## Calculated density and band gap for crystals of space group I4/mcm

I ran WC calculations in SIESTA for 7 crystals of space group I4/mcm, and the table gives their density and band gap. Unlike the other columns, the mean atomic mass follows from the formula alone and needs no calculation.

```
crystal  mean atomic mass (u)  density (g/cm³)  band gap (eV)
Cd2Pd                   110.4              9.7           0.00
PbTiO3                   60.6              8.3           1.56
CoGe2                    68.1              8.2           0.00
Al2Cu                    39.2              4.5           0.00
CsInS2                   78.0              4.4           2.10
RbInS2                   66.1              4.1           2.13
KInS2                    54.5              3.6           2.12
```

The density and the band gap tend to move in opposite directions in this set. An exception to this is PbTiO3. Its density (8.3 g/cm³) is higher than that of Al2Cu (4.5 g/cm³), yet its band gap (1.56 eV) is larger than the 0.00 eV of Al2Cu.